## Computed maximum atomic spin moment and work function for films that contain nickel

We calculated the maximum atomic spin moment and work function of 19 films that contain nickel with r2SCAN, running the calculations in the unnamed code. The table gathers the results.

| crystal | crystal structure | film | max. spin moment of an atom (μB) | work function (eV) |
|---|---|---|---|---|
| InNi3(0001) | P6_3/mmc | 4.2 Å | 0.56 | 4.6 |
| Ni2Cu5(110) | – | 9 Å, Ni at the surface | 0.60 | 4.4 |
| Ni2Cu7(10-10) | P-31m | 3.7 Å | 0.62 | 4.4 |
| Ba3Ni3Cl4F14(11-20) | – | 11 Å, Cl at the surface | 1.22 | 6.4 |
| Ni4PdPt2(11-20) | R3m | 6.6 Å | 1.25 | 4.6 |
| NiAsO4(100) | I4_1md | 9.3 Å | 1.25 | 7.5 |
| Mg4NiO5(100) | C2/m | 12.8 Å | 1.66 | 4.2 |
| Co3Ni2Pt(001) | I4_1/amd | 10.5 Å | 2.19 | 4.6 |
| MnNiF6(11-20) | R-3 | 7.4 Å | 2.78 | 8.3 |
| FeCo8Ni3(10-10) | P-31m | 7.4 Å | 2.86 | 4.4 |
| FeNi(001) | Pmma | 8.6 Å | 3.15 | 4.6 |
| Fe6Co5Ni(010) | Cmmm | 17.8 Å | 3.16 | 4.9 |
| FeNi3(311) | Cu3Au type | 5.3 Å | 3.31 | 4.4 |
| ScMnGa2Ni4(100) | – | 8 Å, Sc at the surface | 3.51 | 3.9 |
| MnGa2Ni4W(100) | – | 8 Å, W at the surface | 3.56 | 4.8 |
| Y4CrNi3(001) | – | 11 Å, Cr at the surface | 3.79 | 3.2 |
| MnAl2Ni(110) | P4/mmm | 4.0 Å | 3.95 | 4.6 |
| MnNi3(311) | Cu3Au type | 4.2 Å | 4.05 | 4.5 |
| MnGaNi2(100) | – | 8 Å, Mn at the surface | 4.10 | 4.5 |

If you look for a link between maximum atomic spin moment and work function here, you will not find a clear one. If we take only the crystals that contain manganese, there are 6 of them, and their mean maximum atomic spin moment is 3.66 μB. The remaining ones come to 1.97 μB.